Listed here are 13 point defects in crystals that contain zirconium with their defect formation energy, outward shift of the neighbours and maximum shift of a host atom. The values come from calculations with MACE-MPA-0, run in MACE.

| crystal | crystal structure | defect | defect formation energy (eV) | mean outward shift of neighbours (Å) | max. shift of a host atom (Å) |
|---|---|---|---|---|---|
| ZrTiSi2 | Pmc2_1 | Ti-on-Zr antisite, cell of 32 atoms | 0.40 | -0.05 | 0.070 |
| Zr2CS | P6_3/mmc | C-on-S antisite, cell of 32 atoms | 3.40 | -0.15 | 0.149 |
| ZrTaC2 | R-3m | Ta vacancy, cell of 27 atoms | 6.16 | 0.11 | 0.119 |
| ZrHf2GeO8 | P2/m | Ge-on-Hf antisite, cell of 24 atoms | 6.30 | -0.11 | 0.117 |
| ZrHfAl2Ni2 | P-62m | Zr vacancy, cell of 35 atoms | 3.43 | -0.05 | 0.175 |
| Li2ZrTeO6 | R3 | Zr vacancy, cell of 39 atoms | 15.21 | 0.10 | 2.431 |
| ZrTi5N6 | C2/m | N vacancy (next to 5 Ti and 1 Zr), cell of 35 atoms | 2.52 | 0.08 | 0.102 |
| CaZrTa2O8 | C2 | Ta vacancy (site 2 of 2), cell of 23 atoms | 13.25 | 0.24 | 0.625 |
| ZrHf3O8 | P-4m2 | Hf vacancy (site 2 of 2), cell of 47 atoms | 15.99 | 0.35 | 0.362 |
| Ba4Zr3SnO12 | P4/mmm | Zr vacancy (site 1 of 2), cell of 39 atoms | 15.05 | 0.07 | 0.129 |
| Zr3NbC4 | R-3m | Nb-on-Zr antisite (site 2 of 2), cell of 32 atoms | 0.56 | -0.04 | 0.044 |
| ZrP2 | Pnma | Zr-on-P antisite (6-fold site), cell of 24 atoms | 4.17 | -0.08 | 0.230 |
| ZrTi2Pb3O9 | P4mm | O vacancy (site 1 of 6), cell of 29 atoms | 5.41 | 0.02 | 0.206 |

The maximum shift of a host atom and the defect formation energy mostly rise together in this table. Against the trend, the Zr vacancy in ZrHfAl2Ni2 combines a larger maximum shift of a host atom than the Ge-on-Hf antisite in ZrHf2GeO8 (0.175 Å versus 0.117 Å) with a lower defect formation energy (3.43 eV versus 6.30 eV). Also at odds with the tendency is the Zr-on-P antisite in ZrP2 relative to the Zr vacancy in Ba4Zr3SnO12. Its maximum shift of a host atom (0.230 Å) is larger than that of the Zr vacancy in Ba4Zr3SnO12 (0.129 Å), and still its defect formation energy (4.17 eV) is lower than the value for the Zr vacancy in Ba4Zr3SnO12 (15.05 eV). In this set the defect formation energy is highest for the Hf vacancy in ZrHf3O8 (15.99 eV) and lowest for the Ti-on-Zr antisite in ZrTiSi2 (0.40 eV).